### Densities calculated for crystals of three elements

The table gives the densities calculated for 17 crystals of three elements. The calculations were performed with the unnamed plane-wave code at the PBE level. Unlike the other columns, the mean atomic mass is determined by the composition alone and was not calculated.

```
crystal           structure  density (g/cm³)  mean atomic mass (u)
MgAl2O4                Imma             3.53                 20.32
NaZrS2                  R3m             3.65                 44.58
GaFe2O4                Imma             5.44                 35.06
Cd2SeS                 P3m1             5.01                 83.96
ZrNbB4                 Pmmm             6.45                 37.90
AlSbO3     cubic perovskite             6.15                 39.35
ZrSiS                P4/nmm             4.89                 50.46
Nb2Pd3Te8              Pbam             6.75                117.37
Hf3MoN2                  Cc            12.59                109.91
In2Ni3S2               R-3m             6.71                 67.12
AgAu2Sb2             I4/mmm            10.54                149.07
Cs3YbF6               Fm-3m             4.53                 68.58
InAgO                  Cmme             6.36                 79.56
TaNbC2                 Imma            11.00                 74.47
Ti2MnOs             Heusler            10.02                 85.23
Hf4Ta2In5              C2/c            11.43                150.00
CeTeO          half-Heusler             6.15                 94.57
```

A higher mean atomic mass is generally accompanied by a higher density, although the trend is not strict. Contrary to this tendency, Cd2SeS has a higher mean atomic mass than ZrNbB4 (83.96 u against 37.90 u), while its density is lower (5.01 g/cm³ against 6.45 g/cm³).

Since the density is the mean atomic mass divided by the volume per atom, the heavier atoms of Cd2SeS are compensated by the room they occupy. With a volume per atom of 27.85 Å³ against 9.76 Å³ for ZrNbB4, Cd2SeS is therefore the less dense of the two. The highest density in the table is found for Hf3MoN2 (12.59 g/cm³), and the lowest for MgAl2O4 (3.53 g/cm³).

As is common for PBE, the calculated volumes tend to be slightly too large and the densities slightly too low.